Density of states near the Fermi level, distance to the site's neighbours and change in volume per atom of point defects in crystals that contain selenium

Calculated values of density of states near the Fermi level, distance to the site's neighbours and change in volume per atom are given below for 9 point defects in crystals that contain selenium. All were obtained with PBE+D3(BJ) using VASP 6.6.1.

```
crystal,crystal structure,defect,DOS within 0.4 eV of the Fermi level (states/eV per atom),mean distance to neighbours (Å),change in volume (%)
Hf4TiSe10,C2/m,25% Bi,0.2,2.892,3.23
ReMoSe2S2,C2/m,25% Sb,0.3,2.745,2.90
PtSeS,P2/m,25% Sb,0.2,2.656,2.56
ReMo3Se8,Pmm2,"In-doped, cell of 24 atoms",0.5,2.677,2.39
NbMoSe4,P-6m2,"Ta-doped, cell of 24 atoms",0.5,2.572,0.47
NbW3Se4S4,P3m1,8.33% P,0.2,2.439,-0.52
ZrPtTeSe3,P3m1,"Sb-doped, cell of 24 atoms",0.4,2.645,-0.55
TaMoSe3S,P3m1,"8.33% As, +1% biaxial strain in the (0001) plane",0.4,2.613,-0.59
TaSe2,CdI2 type,"5.56% P, −2.25% biaxial strain in the (0001) plane",0.4,2.462,-0.90
```

The distance to the site's neighbours is mostly larger where the change in volume per atom is larger. Against this trend, the distance to the site's neighbours of Ta-doped NbMoSe4 (2.572 Å) is smaller than that of Sb-doped ZrPtTeSe3 (2.645 Å), even though the change in volume per atom of Ta-doped NbMoSe4 (0.47 %) is larger than that of Sb-doped ZrPtTeSe3 (-0.55 %). NbW3Se4S4 with 8.33% P and TaMoSe3S with 8.33% As also depart from the tendency. Although a larger change in volume per atom is found for NbW3Se4S4 with 8.33% P (-0.52 % against -0.59 %), its distance to the site's neighbours is smaller, with 2.439 Å against 2.613 Å for TaMoSe3S with 8.33% As. The change in volume per atom ranges from -0.90 % for TaSe2 with 5.56% P to 3.23 % for Hf4TiSe10 with 25% Bi.